Crystals that contain nitrogen: calculated elastic constant C13, elastic constant C44 and transverse speed of sound

In the following table you will find 11 crystals that contain nitrogen together with their elastic constant C13, elastic constant C44 and transverse speed of sound. All of these numbers were calculated with GFN1-xTB in tblite.

| crystal | C13 (GPa) | C44 (GPa) | transverse speed of sound (km/s) |
|---|---|---|---|
| HfSi4GeN8 (R3m) | 115.4 | 132 | 4.902 |
| Si4GePbN8 (I-4) | 118.7 | 93 | 3.896 |
| In4As2PN (I-4) | 51.2 | 22 | 1.791 |
| Al5P4N (R3m) | 38.6 | 31 | 3.913 |
| Ti3CN2 (P-3m1) | 166.0 | 108 | 4.572 |
| AlB4N5 (R3m) | 120.1 | 172 | 7.927 |
| B5P3N2 (R3m) | 106.9 | 147 | 7.029 |
| In6P5N (P31m) | 42.6 | 20 | 2.287 |
| B2PN (P-4m2) | 135.2 | 220 | 7.823 |
| ZrSi5N8 (R-3m) | 139.1 | 139 | 5.876 |
| V5CN4 (I4/m) | 115.5 | 70 | 3.507 |

The transverse speed of sound ranges from 1.791 km/s for In4As2PN to 7.927 km/s for AlB4N5. As a tendency, the elastic constant C44 and the transverse speed of sound rise together in this table.

Compare Si4GePbN8 with Al5P4N. Although Si4GePbN8 has the higher elastic constant C44, 93 GPa against 31 GPa, its transverse speed of sound of 3.896 km/s is lower than that of Al5P4N, 3.913 km/s. If I take the 3 crystals that contain boron, their transverse speeds of sound average 7.593 km/s. For the rest of the table the average is 3.843 km/s.

Not all of these crystals are known to be makeable, and calculations of this kind cannot settle that. Some exist only on paper.